Crystals of three elements, with computed formation energy, density and volume per atom

For 10 crystals of three elements, the formation energy, density and volume per atom were calculated with PBEsol, using VASP 6.6.1, and the results are collected in the following table. It should be kept in mind that the mean atomic mass depends only on the formula and is not a computed result.

```
crystal	formation energy (eV/atom)	mean atomic mass (u)	density (g/cm³)	volume per atom (Å³)
CdPb5Te6 (C2/m)	-0.35	160	8.17	32.412
Hf2GaC (P6_3/mmc)	-0.83	110	11.46	15.893
In4Sb3P (P3m1)	-0.06	107	5.51	32.208
CoNiPt (P4/nmm)	-0.04	104	14.31	12.092
Zn2HgSe3 (Imm2)	-0.50	95	6.45	24.369
Zr3Hf5Si8 (Pm)	-0.95	87	8.53	16.914
LaAlSe3 (I-4m2)	-1.26	81	4.60	29.061
LiCdSn (P6_3/mmc)	-0.19	79	5.99	22.001
YAgSi (P-62m)	-0.68	75	6.46	19.282
AlCuSn (Fmmm)	0.00	70	6.65	17.414
```

At one end of the range lies CoNiPt, whose density of 14.31 g/cm³ is the highest in the table. At the other end lies LaAlSe3, with 4.60 g/cm³. Crystals with a larger volume per atom are generally found to have a lower density, although the trend is not followed in every case. Exceptions do occur. For CdPb5Te6, a volume per atom of 32.412 Å³ is found together with a density of 8.17 g/cm³, and for LiCdSn, a volume per atom of 22.001 Å³ together with a density of 5.99 g/cm³. Thus CdPb5Te6 has the larger volume per atom, but its density is higher. That CdPb5Te6 is denser than LiCdSn follows from the mean atomic masses, 160 u and 79 u. The heavier atoms of CdPb5Te6 outweigh the effect of its larger volume per atom.